Calculated values of work function and surface energy are tabulated for 14 films with (11-20) faces that contain carbon. The method is PBEsol and the program GPAW 26.7.0.

```
crystal	crystal structure	film	work function (eV)	surface energy (J/m²)
SiC7(11-20)	P3m1	4.0 Å	5.2	2.5
Si2Ge2SnC(11-20)	P3m1	7.6 Å	4.6	1.2
WMoC2(11-20)	P-6m2	7.2 Å	4.5	3.9
MoC(11-20)	WC type	5.8 Å	4.3	3.7
NbSiC2(11-20)	R3m	9.6 Å	4.0	1.9
TaNbC2(11-20)	P-6m2	4.5 Å	4.0	2.8
GeSnPbC(11-20)	P3m1	6.1 Å	4.0	0.1
HfSiC2(11-20)	P3m1	5.0 Å	3.8	1.9
ZrVWC2(11-20)	R3m	6.2 Å	3.6	3.1
TiNb4AlC2(11-20)	P-6m2	6.1 Å	3.5	2.8
NbVC(11-20)	P3m1	6.0 Å	3.5	3.5
Ti2CO(11-20)	R-3m	4.5 Å	3.4	3.0
Zr2SnC(11-20)	P6_3/mmc	6.7 Å	3.3	2.2
Ba2Li2CS(11-20)	P-6m2	4.1 Å	2.1	0.4
```

Of all the entries, WMoC2(11-20) has the highest surface energy, at 3.9 J/m². The lowest is that of GeSnPbC(11-20), at 0.1 J/m². The surface energy and the work function appear unrelated for these crystals. The 3 crystals that contain tin have a mean surface energy of 1.2 J/m². The others average 2.7 J/m².